Below, surface energy and work function for 10 films with (001) faces. All of it was calculated in Quantum ESPRESSO at the PBE level.

```
crystal,crystal structure,film,surface energy (J/m²),work function (eV)
In(001),I4/mmm,18.3 Å,0.392,3.90
RuGe(001),P2_13,4.9 Å,1.274,4.67
PtSi(001),Pnma,9.0 Å,1.450,4.80
TiAl2(001),I4_1/amd,18.2 Å,1.593,4.24
TaNb2CN2(001),Immm,18.9 Å,1.657,3.43
YIn2N3(001),Immm,10.0 Å,1.881,4.89
Zr2Ag(001),I4/mmm,12.1 Å,2.315,3.73
Fe2Co2Ni(001),C2/m,5.5 Å,2.567,4.11
Tc(001),fcc,15.5 Å,2.976,4.54
VB(001),Cmcm,4.5 Å,3.892,4.15
```

Knowing the work function here tells you little about the surface energy. YIn2N3(001) has the largest work function in the table, 4.89 eV, while TaNb2CN2(001) has the smallest, 3.43 eV.